# Table of surface energy relative to the bulk and H2, ionisation energy and electron affinity for films with (10-10) faces

For 7 films with (10-10) faces we give the surface energy relative to the bulk and H2, ionisation energy and electron affinity. All values were computed with PBEsol using GPAW 26.7.0.

```
crystal       crystal structure              film  surface energy against bulk and H2 (J/m²)  ionisation energy (eV)  electron affinity (eV)
SiC(10-10)             wurtzite  10.7 Å, H-capped                                        0.0                    4.93                   2.351
Ge(10-10)              P6_3/mmc  10.4 Å, H-capped                                        0.3                    4.24                   3.582
SiGe(10-10)              P6_3mc  13.6 Å, H-capped                                        0.2                    4.33                   3.813
Si(10-10)              P6_3/mmc  13.3 Å, H-capped                                        0.2                    4.46                   3.884
Ge3Sn(10-10)              P-3m1  14.4 Å, H-capped                                        0.3                    4.20                   4.079
SiSn(10-10)               P-3m1   3.7 Å, H-capped                                        0.3                    4.87                   3.352
SiGe3(10-10)             P6_3mc   6.9 Å, H-capped                                        0.3                    4.53                   3.570
```

Where the electron affinity is larger, the ionisation energy is mostly lower. Compare Si(10-10) with Ge(10-10): the electron affinity is 3.884 eV and 3.582 eV respectively, so Si(10-10) has the larger electron affinity, yet its ionisation energy is higher (4.46 eV against 4.24 eV). Splitting the table, the 4 crystals that contain germanium average 4.33 eV in ionisation energy, while the others average 4.75 eV. At 4.93 eV, the ionisation energy of SiC(10-10) is the highest in the table. That of Ge3Sn(10-10), 4.20 eV, is the lowest.